The table below lists the mean nearest-neighbour distance and density of 8 crystals with the rock-salt structure, calculated with r2SCAN+D3(BJ)-ATM in the unnamed code.

\begin{tabular}{lrr}
\hline
crystal & mean nearest-neighbour distance (Å) & density (g/cm³) \\
\hline
LiCl & 2.5370 & 2.2 \\
HfN & 2.2587 & 13.9 \\
TiN & 2.1113 & 5.5 \\
NaI & 3.2022 & 3.8 \\
NaH & 2.3761 & 1.5 \\
LiH & 1.9816 & 0.8 \\
ZnO & 2.1288 & 7.0 \\
ZrN & 2.2883 & 7.3 \\
\hline
\end{tabular}

- The mean nearest-neighbour distance does not follow the density in any clear way here.
- Mean density: 8.9 g/cm³ for the 3 crystals that contain nitrogen, 3.1 g/cm³ for all others.
- The highest density in the table belongs to HfN (13.9 g/cm³), the lowest to LiH (0.8 g/cm³).
- A series in which one element moves down its group shows the density increasing at every step: TiN 5.5 g/cm³, ZrN 7.3 g/cm³, HfN 13.9 g/cm³.